This table records the calculated elastic constant C12 and basal-plane product of resistivity and mean free path for 7 crystals that contain iridium. All calculations were done with PBEsol in GPAW 26.7.0.

```json
[
  {"crystal": "Al2Ir", "structure": "P4/mmm", "C12 (GPa)": 42, "basal-plane product of resistivity and mean free path (×10⁻¹⁶ Ω m²)": 10.3},
  {"crystal": "TaIr", "structure": "P4/mmm", "C12 (GPa)": 166, "basal-plane product of resistivity and mean free path (×10⁻¹⁶ Ω m²)": 6.1},
  {"crystal": "IrRu2", "structure": "CdI2 type", "C12 (GPa)": 203, "basal-plane product of resistivity and mean free path (×10⁻¹⁶ Ω m²)": 3.7},
  {"crystal": "TaCuIr2", "structure": "P4/mmm", "C12 (GPa)": 205, "basal-plane product of resistivity and mean free path (×10⁻¹⁶ Ω m²)": 24.2},
  {"crystal": "CuIr", "structure": "WC type", "C12 (GPa)": 218, "basal-plane product of resistivity and mean free path (×10⁻¹⁶ Ω m²)": 5.9},
  {"crystal": "AlGaIr2", "structure": "P4/mmm", "C12 (GPa)": 226, "basal-plane product of resistivity and mean free path (×10⁻¹⁶ Ω m²)": 18.3},
  {"crystal": "Ta2IrW", "structure": "P4/mmm", "C12 (GPa)": 257, "basal-plane product of resistivity and mean free path (×10⁻¹⁶ Ω m²)": 9.9}
]
```

Ta2IrW gave the highest elastic constant C12 of all the crystals listed (257 GPa), and Al2Ir gave the lowest elastic constant C12 (42 GPa). The values did not reveal any clear link between the elastic constant C12 and the basal-plane product of resistivity and mean free path.